Point defects in crystals that contain germanium and their maximum gap near the Fermi level, distance to the site's neighbours and change in volume per atom

For 6 point defects in crystals that contain germanium, the maximum gap near the Fermi level, distance to the site's neighbours and change in volume per atom were obtained from PBE calculations carried out with GPAW, and the results are collected in the following table.

| crystal | crystal structure | defect | max. gap near the Fermi level (eV) | mean distance to neighbours (Å) | change in volume (%) |
|---|---|---|---|---|---|
| Zr2SiGeO8 | I-4 | Hf-doped, cell of 48 atoms | 3.99 | 2.22 | −0.1 |
| SiGeO4 | I-4 | In-doped, cell of 30 atoms | 3.68 | 2.04 | 5.6 |
| GeC | P6_3mc | B-doped, cell of 36 atoms | 1.84 | 1.76 | −2.7 |
| Si2GeC3 | P3m1 | 25% Al | 1.32 | 2.01 | 2.9 |
| Si7Ge | C2/m | 3.57% In | 0.50 | 2.56 | 1.8 |
| SiGeSnN4 | Cm | Bi-doped, cell of 28 atoms | 0.36 | 2.24 | 2.6 |

At the upper end of the range of changes in volume per atom stands In-doped SiGeO4 with 5.6 %, and at the lower end B-doped GeC with −2.7 %. No clear relation between the change in volume per atom and the maximum gap near the Fermi level appears in this table.